# Calculated minimum direct gap and volume per atom of crystals that contain silicon

This memo collects calculated minimum direct gap and volume per atom for 14 crystals that contain silicon. The calculations were run with PBE+D3 in CP2K. Unlike the other columns, the mean atomic mass comes from the formula alone, not from the calculations.

```
crystal   structure  mean atomic mass (u)  minimum direct gap (eV)  volume per atom (Å³)
SiO2         P3_121                 20.03                      6.5                  12.5
Si3N4         I-43d                 20.04                      4.3                   9.7
Al2SiO5        Cmcm                 20.26                      5.6                   9.4
Si3GeO8          C2                 23.74                      4.6                  14.0
Si3As2O9     P6_3/m                 27.01                      4.9                  13.6
Si3Ge3N8        P-6                 29.59                      3.1                  11.5
SiS2             C2                 30.74                      2.2                  25.6
Si3SnC4       P-43m                 31.38                      1.9                  11.7
Si3Sb2O9     P6_3/m                 33.70                      4.0                  13.9
SnSiO4        F-43m                 35.13                      2.7                  22.7
SiSnS4           P2                 45.84                      1.5                  24.8
Si3Bi2O9     P6_3/m                 46.16                      3.2                  14.2
BaAlSiH        P3m1                 48.35                      1.3                  20.9
SiPbP2         P3m1                 74.31                      0.8                  26.2
```

The minimum direct gap and the mean atomic mass mostly move in opposite directions. A crystal with a larger minimum direct gap usually has a lower mean atomic mass. One exception: Si3Bi2O9 has a larger minimum direct gap than Si3SnC4 (3.2 eV against 1.9 eV), while the mean atomic mass of Si3Bi2O9 is higher (46.16 u against 31.38 u). Of the crystals in the table, SiO2 has the largest minimum direct gap, at 6.5 eV, and SiPbP2 has the smallest, at 0.8 eV.